For 9 crystals with the fluorite structure, the table gives the mean nearest-neighbour distance and density as calculated with PBEsol in the unnamed plane-wave code. We take the mean atomic mass from the formula, not from the calculations.

```
crystal,mean nearest-neighbour distance (Å),mean atomic mass (u),density (g/cm³)
RuO2,2.066,44.36,8.14
CaH2,2.323,14.03,1.81
CaO2,2.353,24.03,2.98
MoSi2,2.511,50.71,5.18
PbF2,2.554,81.73,7.94
TiH2,1.895,16.63,3.95
SrF2,2.493,41.87,4.37
AuSb2,2.933,146.83,9.41
MgF2,2.138,20.77,3.44
```

At the top of the range for mean nearest-neighbour distance stands AuSb2 with 2.933 Å. At the bottom stands TiH2 with 1.895 Å. As a rule, where the mean atomic mass is higher, the mean nearest-neighbour distance is larger too. The tendency does not hold for RuO2 and CaH2. With 44.36 u against 14.03 u, RuO2 has the higher mean atomic mass, yet its mean nearest-neighbour distance (2.066 Å) is smaller than that of CaH2 (2.323 Å).